Calculated volume per atom and formation energy of crystals of four elements

The table below lists the volume per atom and formation energy of 12 crystals of four elements, as I calculated them with PBEsol in VASP 6.6.1. The column with the mean atomic mass is taken from the formula, not from the calculations. Not all of the crystals here are known to be makeable, and calculations of this kind do not decide it. Some exist only on paper.

| crystal | structure | volume per atom (Å³) | formation energy (eV/atom) | mean atomic mass (u) |
|---|---|---|---|---|
| Al3NiCuRu | P3m1 | 12.639 | -0.52 | 50.71 |
| Ti2NiWSi4 | Pm | 13.684 | -0.48 | 56.33 |
| GaIn5As3N3 | P3m1 | 16.799 | 0.22 | 75.88 |
| KCo2SbAs | I4mm | 20.523 | -0.29 | 70.73 |
| Li3TaTe2Se2 | F-43m | 32.270 | -0.78 | 76.86 |
| La6ZnSnC2 | P4/mmm | 26.971 | -0.27 | 104.16 |
| KLaC2O6 | Cm | 13.363 | -2.21 | 29.80 |
| Zn4Sn4SbP7 | P1 | 23.270 | -0.14 | 67.18 |
| K2AuSbCl6 | Fm-3m | 28.724 | -1.13 | 60.96 |
| Li4In2SbAs | Pmma | 18.580 | -0.36 | 56.76 |
| BaSr2Ca3Hg4 | Pm | 33.202 | -0.48 | 123.52 |
| Rb2CdICl3 | Immm | 35.439 | -1.49 | 73.80 |

Of the crystals listed, Rb2CdICl3 has the largest volume per atom (35.439 Å³) and Al3NiCuRu the smallest volume per atom (12.639 Å³). Where the volume per atom is larger, the mean atomic mass tends to be higher too. One deviation concerns K2AuSbCl6 and GaIn5As3N3: with 28.724 Å³ against 16.799 Å³, K2AuSbCl6 has the larger volume per atom, yet its mean atomic mass, 60.96 u, is lower than the 75.88 u of GaIn5As3N3.